**Values of maximum zone-centre phonon frequency without LO shift, volume per atom and density for a set of crystals of three elements**

Calculations with PET-OMat-S in UPET 0.3.1 give the maximum zone-centre phonon frequency without LO shift, volume per atom and density listed below for 13 crystals of three elements. The mean atomic mass is listed for reference. It was not computed. It is fixed by the formula.

| crystal | structure | max. phonon at Γ, no LO shift (cm⁻¹) | mean atomic mass (u) | volume per atom (Å³) | density (g/cm³) |
|---|---|---|---|---|---|
| Ca2SiO4 | I4/mmm | 701.0 | 25 | 10.90 | 3.7 |
| CoMoSi4 | Cmmm | 403.8 | 45 | 13.13 | 5.6 |
| Nb4FeS8 | F-43m | 404.4 | 53 | 19.58 | 4.5 |
| AlCu2Mo | P4/mmm | 296.8 | 63 | 13.33 | 7.8 |
| ZrWSi4 | F222 | 430.5 | 65 | 14.97 | 7.2 |
| SiPbC2 | R3m | 774.3 | 65 | 14.38 | 7.5 |
| Co2NiRh | P3m1 | 286.4 | 70 | 11.85 | 9.8 |
| NbFeSb | half-Heusler | 268.3 | 90 | 17.65 | 8.5 |
| Ta4Nb2N3 | Cm | 612.9 | 106 | 13.58 | 12.9 |
| Nb2VRe | P2/m | 280.1 | 106 | 16.16 | 10.9 |
| InAg9Sn2 | P-6m2 | 150.8 | 110 | 19.82 | 9.2 |
| PdSnSb2 | R3m | 184.9 | 117 | 31.51 | 6.2 |
| CdHg5Te6 | Pm | 134.7 | 157 | 36.96 | 7.0 |

In this set, SiPbC2 has the highest maximum zone-centre phonon frequency without LO shift: 774.3 cm⁻¹. CdHg5Te6 lies at the other end, with 134.7 cm⁻¹. Now compare mean atomic mass and maximum zone-centre phonon frequency without LO shift. Crystals with a higher mean atomic mass mostly have a lower maximum zone-centre phonon frequency without LO shift. This is a tendency, not a strict rule. The trend does not hold for every pair. Compare Ta4Nb2N3 with AlCu2Mo. The mean atomic mass of Ta4Nb2N3 is 106 u, that of AlCu2Mo is 63 u. But the maximum zone-centre phonon frequency without LO shift of Ta4Nb2N3 is higher, at 612.9 cm⁻¹ against 296.8 cm⁻¹. Look at the 4 crystals that contain silicon. On average their maximum zone-centre phonon frequency without LO shift is 577.4 cm⁻¹. For all the others it is 291.0 cm⁻¹.